Calculations with PBEsol in GPAW gave the density of states near the Fermi level and maximum atomic spin moment of the 18 films with (110) faces that contain cobalt shown below.

```
crystal	crystal structure	film	DOS within 0.2 eV of the Fermi level (states/eV per atom)	max. spin moment of an atom (μB)
CoNi3B2(110)	Fmm2	5.4 Å	0.92	0.799
Fe2CoNi(110)	Pmmm	6.1 Å	1.13	2.679
MnFeCoPt(110)	P4mm	8.0 Å	0.91	3.712
FeCo(110)	Cmme	9.1 Å	1.04	2.672
FeCo2Ru(110)	–	8 Å, Ru at the surface	0.96	2.776
BeCoNiGe(110)	F-43m	5.8 Å	0.53	0.000
MnAl2Co(110)	–	8 Å, Al at the surface	0.82	2.737
FeCoPt2(110)	Pmmm	8.7 Å	0.96	2.979
Co3Ni(110)	P4/mmm	3.4 Å	1.22	1.827
CoAg(110)	P4/nmm	3.9 Å	0.91	1.871
Hf2Fe3Co5(110)	–	10 Å, Hf at the surface	0.68	2.740
ZrCo2Sn(110)	Heusler	6.6 Å	0.75	0.435
AlCo2Rh(110)	Pmmm	6.3 Å	1.23	1.470
FeCo2NiB2(110)	Fmm2	7.2 Å	0.91	2.547
Mn2CoPd(110)	P4/mmm	4.1 Å	1.15	3.477
TiTaCoRu(110)	P4mm	4.3 Å	0.68	0.000
Mn2CoGe(110)	F-43m	4.0 Å	0.77	3.555
BeCo(110)	CsCl type	3.6 Å	1.11	1.035
```

The highest density of states near the Fermi level in the table belongs to AlCo2Rh(110) (1.23 states/eV per atom), the lowest to BeCoNiGe(110) (0.53 states/eV per atom). Sorting by maximum atomic spin moment gives no consistent order in density of states near the Fermi level.